# Computed values of band gap and effective electron mass across crystals of two elements

Calculations with PBE in ABINIT were carried out for 16 crystals of two elements. The table gives the resulting band gap and effective electron mass.

| crystal | band gap (eV) | electron mass (mₑ) |
|---|---|---|
| AgCl (rock salt) | 0.9 | 0.27 |
| Y2O3 (P-3m1) | 4.2 | 0.80 |
| Al2O3 (C2/m) | 4.5 | 0.37 |
| BeS (wurtzite) | 3.7 | 0.43 |
| YF3 (Fm-3m) | 5.7 | 0.91 |
| ZnS (P6_3mc) | 2.0 | 0.17 |
| SbF3 (Fm-3m) | 3.4 | 0.53 |
| Li2Se (antifluorite) | 3.0 | 0.38 |
| Al4C3 (R-3m) | 1.3 | 0.35 |
| PbS (rock salt) | 0.5 | 0.16 |
| CdTe (zinc blende) | 0.6 | 0.05 |
| CdTe (wurtzite) | 0.6 | 0.06 |
| CaTe (rock salt) | 1.6 | 0.36 |
| BaF2 (fluorite) | 6.6 | 0.49 |
| BeSe (zinc blende) | 2.7 | 0.35 |
| GaN (rock salt) | 0.4 | 0.22 |

Crystals with a larger effective electron mass tend to have a larger band gap as well, although the relation is not strict. The tendency does not hold for SbF3 and Al2O3: with 0.53 mₑ the effective electron mass of SbF3 is larger than the 0.37 mₑ of Al2O3, while the band gap of SbF3, 3.4 eV, is smaller than that of Al2O3, 4.5 eV.